This screening covered 18 point defects in crystals that contain chlorine. Their defect formation energy, maximum shift of a host atom and outward shift of the neighbours were computed with SevenNet-l3i5 in SevenNet 0.13.0 and are collected in the table.

```json
[
  {"crystal": "LaBi2ClO4", "crystal structure": "P4/mmm", "defect": "La-on-Bi antisite, cell of 32 atoms", "defect formation energy (eV)": -5.6, "max. shift of a host atom (Å)": 0.2, "mean outward shift of neighbours (Å)": 0.059},
  {"crystal": "CsCl", "crystal structure": "CsCl type", "defect": "Cs vacancy, cell of 31 atoms", "defect formation energy (eV)": -0.7, "max. shift of a host atom (Å)": 0.2, "mean outward shift of neighbours (Å)": 0.110},
  {"crystal": "Na2Ti3Cl8", "crystal structure": "R3m", "defect": "Na vacancy (site 1 of 2), cell of 25 atoms", "defect formation energy (eV)": 1.0, "max. shift of a host atom (Å)": 0.1, "mean outward shift of neighbours (Å)": 0.015},
  {"crystal": "Cs4TiGeCl12", "crystal structure": "R-3m", "defect": "Cl vacancy (next to 1 Ti), cell of 35 atoms", "defect formation energy (eV)": 1.5, "max. shift of a host atom (Å)": 0.3, "mean outward shift of neighbours (Å)": 0.338},
  {"crystal": "Na6BrCl5", "crystal structure": "C2/m", "defect": "Cl vacancy (site 1 of 3), cell of 35 atoms", "defect formation energy (eV)": 2.3, "max. shift of a host atom (Å)": 0.2, "mean outward shift of neighbours (Å)": 0.209},
  {"crystal": "CsK3Cl4", "crystal structure": "Pm-3m", "defect": "Cl vacancy (next to 6 K), cell of 31 atoms", "defect formation energy (eV)": 2.7, "max. shift of a host atom (Å)": 0.2, "mean outward shift of neighbours (Å)": 0.169},
  {"crystal": "Na3I2Cl", "crystal structure": "P-3m1", "defect": "Cl vacancy, cell of 23 atoms", "defect formation energy (eV)": 2.8, "max. shift of a host atom (Å)": 0.2, "mean outward shift of neighbours (Å)": 0.235},
  {"crystal": "Cs2ClF", "crystal structure": "R-3m", "defect": "Cs vacancy, −1.2% biaxial strain in the (0001) plane, cell of 27 atoms", "defect formation energy (eV)": 3.3, "max. shift of a host atom (Å)": 0.3, "mean outward shift of neighbours (Å)": 0.200},
  {"crystal": "Li6BrCl5", "crystal structure": "P2/m", "defect": "Cl vacancy (site 2 of 3), cell of 23 atoms", "defect formation energy (eV)": 3.3, "max. shift of a host atom (Å)": 0.2, "mean outward shift of neighbours (Å)": 0.164},
  {"crystal": "Li4BrCl3", "crystal structure": "R-3m", "defect": "Li vacancy (next to 6 Cl), cell of 31 atoms", "defect formation energy (eV)": 3.5, "max. shift of a host atom (Å)": 0.2, "mean outward shift of neighbours (Å)": 0.082},
  {"crystal": "YH2Cl", "crystal structure": "P6/mmm", "defect": "Cl vacancy, cell of 31 atoms", "defect formation energy (eV)": 3.5, "max. shift of a host atom (Å)": 0.1, "mean outward shift of neighbours (Å)": 0.112},
  {"crystal": "Li5BrCl4", "crystal structure": "Immm", "defect": "Li vacancy (site 3 of 3), cell of 29 atoms", "defect formation energy (eV)": 3.7, "max. shift of a host atom (Å)": 0.2, "mean outward shift of neighbours (Å)": 0.087},
  {"crystal": "K2NaCl3", "crystal structure": "P-3m1", "defect": "Na vacancy, −1.2% biaxial strain in the (0001) plane, cell of 23 atoms", "defect formation energy (eV)": 3.8, "max. shift of a host atom (Å)": 0.2, "mean outward shift of neighbours (Å)": 0.182},
  {"crystal": "PbClF", "crystal structure": "P4/nmm", "defect": "Pb vacancy, cell of 23 atoms", "defect formation energy (eV)": 5.2, "max. shift of a host atom (Å)": 0.3, "mean outward shift of neighbours (Å)": 0.269},
  {"crystal": "BaClF", "crystal structure": "P4/nmm", "defect": "F vacancy, cell of 23 atoms", "defect formation energy (eV)": 5.3, "max. shift of a host atom (Å)": 0.1, "mean outward shift of neighbours (Å)": 0.118},
  {"crystal": "LaTeCl", "crystal structure": "Pnma", "defect": "La vacancy, cell of 23 atoms", "defect formation energy (eV)": 5.3, "max. shift of a host atom (Å)": 0.3, "mean outward shift of neighbours (Å)": 0.117},
  {"crystal": "CaClF", "crystal structure": "P6_3/mmc", "defect": "F vacancy, cell of 23 atoms", "defect formation energy (eV)": 5.7, "max. shift of a host atom (Å)": 0.2, "mean outward shift of neighbours (Å)": 0.109},
  {"crystal": "AlCl3", "crystal structure": "R-3c", "defect": "Al-on-Cl antisite, cell of 32 atoms", "defect formation energy (eV)": 8.9, "max. shift of a host atom (Å)": 0.3, "mean outward shift of neighbours (Å)": 0.095}
]
```

We see no consistent pattern linking maximum shift of a host atom to defect formation energy among these crystals. Of all the crystals in the table, the Al-on-Cl antisite in AlCl3 has the highest defect formation energy (8.9 eV) and the La-on-Bi antisite in LaBi2ClO4 has the lowest defect formation energy (-5.6 eV). Here the defects carry no charge, and the energies refer to atoms taken from or given to the pure elements.